### A look at density and volume per atom across crystals of the CdI2 type

We calculated density and volume per atom for 11 crystals of the CdI2 type with BLYP+D3(BJ), using GPAW, and put the results in the table below. Just to be clear, the mean atomic mass comes from the formula, not from the calculations.

| crystal | mean atomic mass (u) | density (g/cm³) | volume per atom (Å³) |
|---|---|---|---|
| TiS2 | 37.3 | 3.484 | 17.8 |
| SnS2 | 60.9 | 4.585 | 22.1 |
| TiSe2 | 68.6 | 5.579 | 20.4 |
| HfS2 | 80.9 | 6.331 | 21.2 |
| TaS2 | 81.7 | 7.392 | 18.4 |
| ZrSe2 | 83.1 | 5.751 | 24.0 |
| PtS2 | 86.4 | 8.288 | 17.3 |
| SnSe2 | 92.2 | 5.993 | 25.6 |
| TaSe2 | 113.0 | 9.023 | 20.8 |
| PtSe2 | 117.7 | 9.760 | 20.0 |
| HfTe2 | 144.6 | 8.353 | 28.7 |

Roughly speaking, crystals with a higher density tend to have a higher mean atomic mass too. It doesn't hold for HfS2 compared with ZrSe2. Its density is higher (6.331 g/cm³ against 5.751 g/cm³), yet its mean atomic mass, at 80.9 u, is lower than that of ZrSe2, at 83.1 u. Compare the volumes per atom: 24.0 Å³ for ZrSe2 and 21.2 Å³ for HfS2. That difference is the whole reason ZrSe2 comes out less dense, even though its atoms weigh more. There's a further exception with SnSe2 and TaS2. The density of TaS2 (7.392 g/cm³) is higher than that of SnSe2 (5.993 g/cm³), and yet the mean atomic mass of TaS2, 81.7 u, is lower than that of SnSe2, 92.2 u. Even though the atoms of SnSe2 are heavier, it is the less dense of the two, because they take up more room: 25.6 Å³ per atom against 18.4 Å³ for TaS2. PtSe2 has the highest density here, 9.760 g/cm³. At the other end is TiS2, with 3.484 g/cm³. With density at 8.288 g/cm³ and 8.353 g/cm³, PtS2 and HfTe2 are practically twins there, but not in mean atomic mass, where they have 86.4 u and 144.6 u.